Below are the elastic constant C11, volume per atom and density of 6 crystals of two elements. Each value comes from an rVV10 calculation carried out in the unnamed plane-wave code.

| crystal | C11 (GPa) | volume per atom (Å³) | density (g/cm³) |
|---|---|---|---|
| InSe (P6_3mc) | 59 | 30.8 | 5.2 |
| GaSe (P6_3mc) | 86 | 25.7 | 4.8 |
| Te2C (Pa-3) | 14 | 34.8 | 4.3 |
| ZrS2 (CdI2 type) | 132 | 23.1 | 3.7 |
| AlSe (P6_3mc) | 89 | 25.7 | 3.4 |
| SiS2 (CdI2 type) | 186 | 18.7 | 2.7 |

Of the crystals in the table, SiS2 has the highest elastic constant C11, at 186 GPa, while Te2C has the lowest, at 14 GPa. The volume per atom and the elastic constant C11 largely run against each other: a larger volume per atom usually comes with a lower elastic constant C11. Along the series AlSe 89 GPa, GaSe 86 GPa, InSe 59 GPa, in which a single element moves down its group, the elastic constant C11 falls at each step.